# Results for crystals of space group R-3 that contain oxygen: Grüneisen parameter and Young's modulus

Calculations with PET-OMAD-S in UPET give the Grüneisen parameter and Young's modulus listed below for 21 crystals of space group R-3 that contain oxygen.

| crystal | Grüneisen parameter at 300 K | Young's modulus (GPa) |
|---|---|---|
| MgSiO3 | 1.311 | 309 |
| MgTiO3 | 1.438 | 223 |
| CaMgSi2O6 | 2.012 | 219 |
| MgSnB2O6 | 1.060 | 218 |
| MgSnO3 | 1.212 | 195 |
| ZnSiO3 | 1.548 | 188 |
| CaTiO3 | 1.175 | 162 |
| CaSnB2O6 | 0.904 | 155 |
| TiZnO3 | 1.690 | 147 |
| ZnGeO3 | 1.215 | 146 |
| CdGeO3 | 1.394 | 143 |
| CdTiO3 | 1.411 | 134 |
| MgCdC2O6 | 1.137 | 125 |
| ZrCdO3 | 1.367 | 121 |
| CaMgC2O6 | 0.924 | 115 |
| ZnCdC2O6 | 1.240 | 115 |
| CdSnO3 | 1.410 | 113 |
| NaNbO3 | 1.183 | 99 |
| LiNbO3 | 1.663 | 96 |
| NaSbO3 | 1.215 | 91 |
| KSbO3 | 1.319 | 83 |

Among these crystals, the Young's modulus of MgSiO3 is the highest, at 309 GPa. That of KSbO3 is the lowest, at 83 GPa. Within this table, the Grüneisen parameter and the Young's modulus appear to be unrelated.